Set: 6 crystals of space group P3m1 that contain sulfur. Quantities: maximum atomic spin moment and lattice parameter a. Source: LDA calculations in SIESTA.

| crystal | max. spin moment of an atom (μB) | a (Å) |
|---|---|---|
| VSnSeS3 | 1.1 | 3.50 |
| VSn2Te3SeS2 | 1.4 | 3.77 |
| Re4TeSe5S2 | 0.0 | 3.21 |
| VPt3Se7S | 1.5 | 3.66 |
| NbReSe3S | 0.0 | 3.33 |
| VMoSeS3 | 0.5 | 3.16 |

A larger maximum atomic spin moment usually goes with a larger lattice parameter a in this table. VMoSeS3 goes against this. Its maximum atomic spin moment is larger than that of NbReSe3S (0.5 μB against 0.0 μB). Yet its lattice parameter a is smaller (3.16 Å against 3.33 Å). The lattice parameter a is largest for VSn2Te3SeS2 and smallest for VMoSeS3. The two values are 3.77 Å and 3.16 Å.